# Maximum zone-centre phonon frequency without LO shift, mean nearest-neighbour distance, Fermi velocity and minimum optical phonon frequency of crystals that contain gold

We calculate the maximum zone-centre phonon frequency without LO shift, mean nearest-neighbour distance, Fermi velocity and minimum optical phonon frequency of 6 crystals that contain gold with PBEsol in VASP 6.6.1, and the following table reports the results.

| crystal | structure | max. phonon at Γ, no LO shift (cm⁻¹) | mean nearest-neighbour distance (Å) | mean Fermi velocity (×10⁵ m/s) | min. optical phonon at Γ (cm⁻¹) |
|---|---|---|---|---|---|
| LaAu | Cmcm | 122 | 3.10 | 4.41 | 60 |
| Hf2Au | I4/mmm | 168 | 2.93 | 4.96 | 84 |
| YAu3 | Cu3Au type | 151 | 3.02 | 6.98 | 61 |
| YTlAu2 | Heusler | 132 | 3.01 | 8.74 | 70 |
| Cu2AuSn | F-43m | 152 | 2.73 | 10.99 | 95 |
| AuSb2 | fluorite | 110 | 2.93 | 11.39 | 85 |

The table shows a general tendency for the mean nearest-neighbour distance to drop as the minimum optical phonon frequency grows. LaAu shows the largest mean nearest-neighbour distance in the table (3.10 Å), while Cu2AuSn shows the smallest (2.73 Å).